What follows is a table of 11 crystals of space group Pm with their Young's modulus and volume per atom. None of the values is measured. All were calculated at the PET-OMat-S level using UPET 0.3.1.

```
crystal,Young's modulus (GPa),volume per atom (Å³)
Co2Cu3IrWMo,179.76,12.90
In3Ni3Sn2,52.87,19.46
Si7C,157.88,17.48
Mg2Zn2CdTe5,40.92,32.88
Fe2Te3Se,170.23,20.09
Y3Sc4AlN8,277.88,12.50
AlIn2PN2,110.36,16.92
Zn2Hg4Te3Se3,40.33,31.24
AlGa3SbAs2P,93.89,24.39
NiIr3Si2Ge2,178.68,14.82
Ta2PtWSi2Ge2,96.00,15.81
```

Of all the crystals listed, Y3Sc4AlN8 has the highest Young's modulus (277.88 GPa) and Zn2Hg4Te3Se3 the lowest (40.33 GPa). There is an inverse tendency here: a larger volume per atom usually comes with a lower Young's modulus. One exception is Fe2Te3Se compared with Ta2PtWSi2Ge2. Although the volume per atom of Fe2Te3Se is larger, at 20.09 Å³ against 15.81 Å³, its Young's modulus of 170.23 GPa is higher than the 96.00 GPa of Ta2PtWSi2Ge2.